## Computed defect formation energy and gap between filled and empty levels in point defects in crystals that contain oxygen

The table below lists the defect formation energy and gap between filled and empty levels of 14 point defects in crystals that contain oxygen, which I calculated with PBEsol in VASP.

\begin{tabular}{lrrrr}
\hline
crystal & crystal structure & defect & defect formation energy (eV) & gap between filled and empty levels (eV) \\
\hline
Na3CuO2 & Ibam & Cu vacancy, cell of 23 atoms & 1.54 & 0.0 \\
CrFeO3 & R-3 & Fe vacancy, cell of 39 atoms & 1.62 & 0.1 \\
AlGaO3 & R-3 & O vacancy, cell of 39 atoms & 5.47 & 3.1 \\
MgZnSn2O6 & R3 & Zn-on-Sn antisite (site 2 of 2), cell of 40 atoms & 4.26 & 0.0 \\
Ba2TiSnO6 & Fm-3m & O vacancy, cell of 29 atoms & 3.88 & 1.8 \\
GeO2 & P4\_12\_12 & Ge vacancy, cell of 23 atoms & 11.43 & 1.2 \\
PbO2 & Pbcn & H interstitial, cell of 25 atoms & -1.52 & 0.0 \\
Hf2TiSnO8 & Immm & O vacancy (next to 1 Hf, 1 Sn and 1 Ti), cell of 23 atoms & 3.93 & 1.1 \\
MgZnCd2O4 & R3m & Cd-on-Zn antisite, cell of 32 atoms & 0.86 & 0.2 \\
AgAuO & Cmme & Au-on-Ag antisite, cell of 24 atoms & 0.41 & 0.4 \\
MgZnCdO3 & Cmc2\_1 & Mg vacancy, cell of 23 atoms & 8.28 & 0.0 \\
ZrTi2Pb3O9 & Cm & Zr-on-Ti antisite (5-fold site), cell of 30 atoms & -0.59 & 2.1 \\
LaNbSi2O8 & I-4m2 & Si vacancy (site 1 of 2), cell of 35 atoms & 11.63 & 0.3 \\
Al2GaInO6 & R3 & In-on-Al antisite (site 2 of 2), cell of 40 atoms & 4.36 & 3.0 \\
\hline
\end{tabular}

If there is a connection between defect formation energy and gap between filled and empty levels in these crystals, the table does not show it clearly. Of the crystals in the table, 3 contain magnesium. Their mean gap between filled and empty levels is 0.1 eV, against 1.2 eV for the remaining ones. The defects are neutral, and their energies are for atoms exchanged with the pure elements.